## Films that contain arsenic: surface energy, mean nearest-neighbour distance and minimum direct gap

For this exercise, 7 films that contain arsenic were calculated with r2SCAN in the unnamed plane-wave code, and the table gives their surface energy, mean nearest-neighbour distance and minimum direct gap.

```
crystal	crystal structure	film	surface energy (J/m²)	mean nearest-neighbour distance (Å)	minimum direct gap (eV)
CuPbAsO4(001)	P-1	15.0 Å	0.780	1.8193	1.853
Al2GaInSbAs3(010)	Cm	4.2 Å	0.541	2.4513	2.087
Rb3As(0001)	P6_3/mmc	10.9 Å	0.196	3.5619	0.477
AlGa4As3P2(100)	I-4m2	7.9 Å	0.797	2.3762	1.797
Al3In3Sb2AsP3(10-10)	P31m	12.6 Å	0.327	2.4846	1.409
InAs(110)	zinc blende	8.7 Å	0.561	2.6245	1.161
Ga3As2P(100)	I-4m2	6.0 Å	0.823	2.3949	1.058
```

Crystals with a higher surface energy mostly have a smaller mean nearest-neighbour distance. Not every pair follows this. Although Ga3As2P(100) has a higher surface energy than CuPbAsO4(001) (0.823 J/m² against 0.780 J/m²), its mean nearest-neighbour distance is larger (2.3949 Å against 1.8193 Å). In this set, no crystal has a surface energy above that of Ga3As2P(100) (0.823 J/m²), and none has one below that of Rb3As(0001) (0.196 J/m²). Splitting the table helps: the 3 crystals that contain gallium average 0.720 J/m² in surface energy, while the others average 0.466 J/m².